For 6 crystals that contain oxygen, the birefringence and mean nearest-neighbour distance were calculated with PBEsol. The program used was the unnamed code. The table below shows the results.

```
crystal,"birefringence, extraordinary less ordinary index",mean nearest-neighbour distance (Å)
NbBO4 (I4_1/amd),-0.027,1.5641
Na2MoO4 (spinel),0.000,1.9498
Hf3TiO8 (I-42m),-0.136,1.9716
PbTiO3 (P4mm),-0.105,1.9902
ScInO3 (P6_3/mmc),-0.021,2.0787
ZrHfPb2O6 (P4/mmm),-0.001,2.2329
```

There is no clear trend linking the mean nearest-neighbour distance to the birefringence in this set of crystals. Na2MoO4 and Hf3TiO8 have nearly the same mean nearest-neighbour distance (1.9498 Å and 1.9716 Å), but clearly different birefringences (0.000 and -0.136).